Density and mean nearest-neighbour distance across crystals of two elements

We calculated density and mean nearest-neighbour distance for 14 crystals of two elements with MACE-MPA-0+D3(BJ), using MACE. The table gives the results. The mean atomic mass is derived from the formula rather than computed.

| crystal | structure | mean atomic mass (u) | density (g/cm³) | mean nearest-neighbour distance (Å) |
|---|---|---|---|---|
| H2O | Cmc2_1 | 6 | 1.0 | 1.011 |
| MgO | Pm-3n | 20 | 2.3 | 1.976 |
| TiO2 | Pbcn | 27 | 4.3 | 1.869 |
| GeO2 | P3_121 | 35 | 4.2 | 1.759 |
| BAs | wurtzite | 43 | 5.2 | 2.075 |
| MgSe | rock salt | 52 | 4.3 | 2.709 |
| SiSe2 | Ibam | 62 | 3.6 | 2.297 |
| Ta2O5 | C2/c | 63 | 8.7 | 1.907 |
| ZnSe | P6_3mc | 72 | 5.2 | 2.457 |
| ZnSe2 | Pa-3 | 74 | 5.9 | 2.465 |
| SnSe2 | P6_3mc | 92 | 5.9 | 2.721 |
| ZnTe | zinc blende | 96 | 5.6 | 2.649 |
| In3Ru | P4_2/mnm | 111 | 8.4 | 2.659 |
| BaTe | rock salt | 132 | 5.1 | 3.496 |

The largest mean nearest-neighbour distance is found for BaTe and the smallest mean nearest-neighbour distance for H2O, at 3.496 Å and 1.011 Å. Crystals with a higher mean atomic mass mostly have a larger mean nearest-neighbour distance. The trend does not hold for ZnSe and MgSe. With 72 u against 52 u, the mean atomic mass of ZnSe is higher, while its mean nearest-neighbour distance, 2.457 Å against 2.709 Å, is smaller.